Listed are 11 crystals of three elements with their volume per atom, band gap and formation energy, as calculated with revPBE+D3(BJ) in SIESTA. The mean atomic mass is not a calculated result but follows from the chemical formula.

| crystal | structure | volume per atom (Å³) | band gap (eV) | mean atomic mass (u) | formation energy (eV/atom) |
|---|---|---|---|---|---|
| CsGeI3 | P4/mbm | 41.8 | 0.4 | 117 | −1.353 |
| Ag2HgI4 | I-4 | 36.1 | 1.5 | 132 | −0.511 |
| CdHg2Te3 | Imm2 | 34.7 | 0.0 | 149 | −0.122 |
| Mg4As2Te | P-6m2 | 29.1 | 0.9 | 54 | −0.311 |
| Mg4As2S | P-6m2 | 25.8 | 0.7 | 40 | −0.588 |
| RbCuO | I4/mmm | 21.4 | 1.3 | 55 | −0.870 |
| CaZn2As2 | P-3m1 | 20.2 | 0.7 | 64 | −0.618 |
| RbIO3 | R3m | 19.4 | 2.0 | 52 | −0.924 |
| ZnAu2O4 | I4_1/amd | 14.0 | 0.6 | 75 | −0.192 |
| AlInO3 | R3c | 10.2 | 2.2 | 38 | −2.269 |
| Al3InO6 | R3 | 9.5 | 3.5 | 29 | −2.604 |

CsGeI3 has the largest volume per atom in the table, at 41.8 Å³, and Al3InO6 the smallest, at 9.5 Å³. In most cases the mean atomic mass is higher where the volume per atom is larger. Mg4As2S departs from this: its volume per atom is larger than that of ZnAu2O4 (25.8 Å³ against 14.0 Å³), yet its mean atomic mass is lower (40 u against 75 u). The tendency likewise fails for CsGeI3 and CdHg2Te3, since CsGeI3 combines the larger volume per atom, 41.8 Å³ against 34.7 Å³, with a lower mean atomic mass, 117 u against 149 u. Crystals that contain oxygen, 5 in number, average a volume per atom of 14.9 Å³, the others 31.3 Å³.